## Melting point, density and Fermi velocity computed for crystals that contain hafnium

For 6 crystals that contain hafnium, melting point, density and Fermi velocity were calculated with r2SCAN using VASP 6.6.1. The results are given below. A machine-learned potential gave a first melting point, which was then corrected to r2SCAN.

| crystal | structure | melting point (K) | density (g/cm³) | mean Fermi velocity (×10⁵ m/s) |
|---|---|---|---|---|
| HfAl3 | I4/mmm | 1780.2 | 6.401 | 6.936 |
| HfIr3 | Cu3Au type | 2586.1 | 20.468 | 5.087 |
| HfRh3 | Cu3Au type | 2222.3 | 13.507 | 4.710 |
| HfPt | Cmcm | 2237.8 | 16.727 | 4.473 |
| HfNi | Cmcm | 1705.8 | 12.399 | 3.688 |
| HfPd | Cmcm | 1518.9 | 12.875 | 3.483 |

- The data show a tendency for a higher density to go with a higher melting point.
- HfPd and HfAl3 deviate from this tendency. HfPd has the higher density of the two (12.875 g/cm³ against 6.401 g/cm³), yet its melting point is lower than that of HfAl3 (1518.9 K against 1780.2 K).
- In the series HfNi 1705.8 K, HfPd 1518.9 K, HfPt 2237.8 K, one element is replaced by the next one down its group at each step. The melting point does not change monotonically along it.
- The largest value of melting point is found for HfIr3, the smallest for HfPd. The two values are 2586.1 K and 1518.9 K.